We consider 15 crystals of two elements. Their density and volume per atom were calculated with UPET at the PET-MAD-S 1.6+D3(BJ) level and are listed below. The column with the mean atomic mass requires no calculation, since it is determined by the formula alone.

| crystal | structure | density (g/cm³) | mean atomic mass (u) | volume per atom (Å³) |
|---|---|---|---|---|
| SiC3 | P-4m2 | 3.4 | 16.0 | 7.9 |
| LiO | P4_2/mnm | 2.0 | 11.5 | 9.4 |
| In2O3 | R-3c | 7.3 | 55.5 | 12.6 |
| ScN | zinc blende | 3.4 | 29.5 | 14.3 |
| SrF2 | fluorite | 4.3 | 41.9 | 16.1 |
| ScF3 | ReO3 type | 2.6 | 25.5 | 16.3 |
| SrF2 | Pmc2_1 | 4.1 | 41.9 | 16.9 |
| Ga2S3 | R-3c | 4.4 | 47.1 | 17.9 |
| ZnSe | R3m | 5.4 | 72.2 | 22.4 |
| HgS | P3_221 | 8.1 | 116.3 | 23.9 |
| RbH | rock salt | 2.8 | 43.2 | 26.0 |
| AlSb | wurtzite | 4.2 | 74.4 | 29.1 |
| MgTe | R-3m | 3.9 | 76.0 | 32.3 |
| Bi2Te3 | R-3m | 7.6 | 160.2 | 35.0 |
| Rb2S | antifluorite | 3.0 | 67.7 | 38.0 |

As the density increases, the mean atomic mass mostly increases too. An exception is SrF2 (fluorite). Its density of 4.3 g/cm³ exceeds the 3.0 g/cm³ of Rb2S, but its mean atomic mass, 41.9 u, is lower than that of Rb2S, 67.7 u. Rb2S has heavier atoms than SrF2 (fluorite), yet it is less dense. The reason is that each atom occupies more volume, at 38.0 Å³ against 16.1 Å³.